The table below lists the maximum atomic spin moment and volume per atom of 16 crystals that contain manganese, all calculated with PBE+U in VASP.

```
crystal      structure  max. spin moment of an atom (μB)  volume per atom (Å³)
CaMn3Si4O12       Im-3                              4.63                  9.05
Li2Mn3GaO8        P2/c                              3.90                 10.42
MnFeNi4O8        F-43m                              4.23                 10.52
YMn7O12           Im-3                              4.07                 10.68
ScMn4B3O10          Cm                              4.64                 10.85
Mn2Ru2O7         Fd-3m                              4.55                 11.33
Sc2Mn3O8          Cmce                              3.83                 11.60
CaMn3PtO6         R-3c                              4.60                 12.48
LiMnPdF6        P4_2nm                              4.59                 12.53
Na2Li2MnO4        Cmcm                              2.96                 12.60
Mn3CuP4O16          Pm                              3.91                 12.64
Na2Mn2Ge2O7      P-31m                              4.61                 12.91
NbMn2SbO7         Ima2                              4.61                 13.14
Mn2Fe2Sb2O9     P2_1/c                              4.20                 14.25
CsNa7Mn2O6        C2/m                              4.44                 17.51
Cs2RbMn2F9    P6_3/mmc                              3.96                 19.15
```

Of all the crystals in the table, ScMn4B3O10 has the largest maximum atomic spin moment, 4.64 μB, and Na2Li2MnO4 the smallest, 2.96 μB. In this set of crystals, knowing the volume per atom tells us little about the maximum atomic spin moment. The two show no clear connection.